Using the unnamed code, r2SCAN+rVV10 calculations were carried out for 10 crystals that contain oxygen. The table holds their calculated effective electron mass, effective hole mass, band gap and mean nearest-neighbour distance.

```
crystal    structure  electron mass (mₑ)  hole mass (mₑ)  band gap (eV)  mean nearest-neighbour distance (Å)
ScZnInO4         R3m                 0.3             1.9           2.30                               2.0236
ZnCdPb2O4       I4mm                 0.3             1.0           0.52                               2.1739
LaAl2GaO6         R3                 0.4             2.1           4.75                               1.9533
ScAlSb2O6        R3m                 0.5             1.8           3.64                               1.9523
TaNbH2O6         R-3                 0.6             0.8           2.55                               1.5612
SrZrAl2O6     P4/mmm                 0.6             1.6           2.13                               1.9749
CaHfAl2O6        R32                 0.8             1.0           4.57                               1.9258
H3C4S2NO         P-1                 0.9             0.8           1.25                               1.2949
AsPO4           Pnma                 1.2             3.5           5.43                               1.5789
Li4GeCO6          C2                 1.3             2.2           5.01                               1.6359
```

In general, the mean nearest-neighbour distance was smaller where the effective electron mass was larger. An exception appeared between Li4GeCO6 and TaNbH2O6. The effective electron mass was 1.3 mₑ for Li4GeCO6 and 0.6 mₑ for TaNbH2O6, but the mean nearest-neighbour distance was 1.6359 Å and 1.5612 Å, so the mean nearest-neighbour distance of Li4GeCO6 was larger. The mean nearest-neighbour distance was largest for ZnCdPb2O4, with 2.1739 Å, and smallest for H3C4S2NO, with 1.2949 Å.